## Crystals of space group Pm compared by shear modulus, volume per atom and maximum zone-centre phonon frequency without LO shift

For 11 crystals of space group Pm, the following table gives the shear modulus, volume per atom and maximum zone-centre phonon frequency without LO shift as calculated with SevenNet-l3i5+D3(BJ) in SevenNet.

| crystal | shear modulus (GPa) | volume per atom (Å³) | max. phonon at Γ, no LO shift (cm⁻¹) |
|---|---|---|---|
| Bi2Sb2Te5Se | 15.7 | 31.71 | 166.69 |
| BiSb3Te4Se2 | 16.0 | 29.87 | 173.53 |
| GaInSe2 | 12.7 | 27.01 | 261.36 |
| Ga8Te3Se3S2 | 10.9 | 26.08 | 282.07 |
| ZrHfSe3S | 21.2 | 23.98 | 317.60 |
| W3MoTe2Se6 | 18.2 | 21.20 | 315.19 |
| TiPtSe2S2 | 21.4 | 19.31 | 314.74 |
| BaSrTe2O6 | 21.7 | 17.51 | 711.22 |
| AlGaIn6N8 | 56.1 | 14.54 | 695.23 |
| SiGePb2O8 | 75.1 | 11.27 | 807.16 |
| Si2GeSnO8 | 141.6 | 9.33 | 895.34 |

No crystal here goes above the shear modulus of Si2GeSnO8, which is 141.6 GPa, or below that of Ga8Te3Se3S2, which is 10.9 GPa. The volume per atom and the shear modulus mostly pull in opposite directions here: a larger volume per atom usually comes with a lower shear modulus.

Not every crystal fits, though. Bi2Sb2Te5Se has a larger volume per atom than Ga8Te3Se3S2 (31.71 Å³ against 26.08 Å³), yet a higher shear modulus (15.7 GPa against 10.9 GPa). If we split the table, the 3 crystals that contain oxygen come to a mean shear modulus of 79.5 GPa, against 21.5 GPa for all others.